For 8 cerium-doped crystals, I calculated the change in volume per atom and distance to the site's neighbours with PBEsol, using GPAW. The values are collected below.

```
crystal   crystal structure                      defect  change in volume (%)  mean distance to neighbours (Å)
Ge3N4                P6_3/m  Ce-doped, cell of 28 atoms                   4.6                            2.142
Si2GeN4              P2_1/m  Ce-doped, cell of 28 atoms                   6.6                            2.109
La2O3                 P-3m1  Ce-doped, cell of 30 atoms                  −0.5                            2.470
CaF2               fluorite  Ce-doped, cell of 24 atoms                   3.6                            2.438
Ge3As4                I-43d  Ce-doped, cell of 28 atoms                   2.2                            2.850
Si3N4                P6_3/m  Ce-doped, cell of 28 atoms                   6.3                            2.121
SiGe5N8                  Pm  Ce-doped, cell of 28 atoms                   4.5                            2.143
Si3Ge3N8                 Pm  Ce-doped, cell of 28 atoms                   5.9                            2.138
```

Crystals with a larger distance to the site's neighbours tend to have a smaller change in volume per atom, although the trend is not strict. Compare Ce-doped Ge3As4 with Ce-doped La2O3. The distance to the site's neighbours is 2.850 Å for Ce-doped Ge3As4 and 2.470 Å for Ce-doped La2O3, so it is larger for Ce-doped Ge3As4, yet the change in volume per atom of Ce-doped Ge3As4, 2.2 %, is larger than the −0.5 % of Ce-doped La2O3.